The table lists the mean nearest-neighbour distance, effective hole mass and band gap of 12 crystals that contain gallium. All values were calculated with r2SCAN in the unnamed plane-wave code.

```
crystal      structure  mean nearest-neighbour distance (Å)  hole mass (mₑ)  band gap (eV)
GaInS3        P6_3/mmc                               2.4576             0.1            0.3
AlGa3Sb2P2          Cm                               2.4491             0.2            0.4
GaCdSbSe           R3m                               2.5663             0.1            0.6
Ga2CuPS2         I-4m2                               2.3108             0.4            0.8
Al2Ga2InAs5       Imm2                               2.4779             0.2            1.2
YSc2Ga2N5          R3m                               2.2147             0.7            1.2
Ga2BP3          Cmc2_1                               2.1069             0.3            1.4
YSc2Al2GaN6         C2                               2.0863             0.5            1.5
YGa2N3          P2_1/m                               1.9793             0.8            1.6
Al4GaAs5            Cm                               2.4569             0.2            1.8
GaAlN2           P-6m2                               1.9059             0.5            2.4
YAl2GaN4            Pm                               1.9288             2.3            2.6
```

YAl2GaN4 has the largest band gap in the table, 2.6 eV. The smallest band gap belongs to GaInS3, with 0.3 eV. There is a trend. A larger mean nearest-neighbour distance tends to go with a smaller band gap. The trend has exceptions. One is Al2Ga2InAs5. Its mean nearest-neighbour distance is 2.4779 Å, above the 2.4491 Å of AlGa3Sb2P2. But its band gap, 1.2 eV, is larger than the 0.4 eV of AlGa3Sb2P2. Compare Al4GaAs5 and YSc2Ga2N5 as well. The mean nearest-neighbour distance is 2.4569 Å for Al4GaAs5 and 2.2147 Å for YSc2Ga2N5. The larger mean nearest-neighbour distance thus belongs to Al4GaAs5. Even so, the band gap of Al4GaAs5 (1.8 eV) is larger than that of YSc2Ga2N5 (1.2 eV). A similar mean nearest-neighbour distance does not mean a similar band gap. GaInS3 and Al4GaAs5 show this. Their mean nearest-neighbour distance values are 2.4576 Å and 2.4569 Å. Their band gap values are 0.3 eV and 1.8 eV.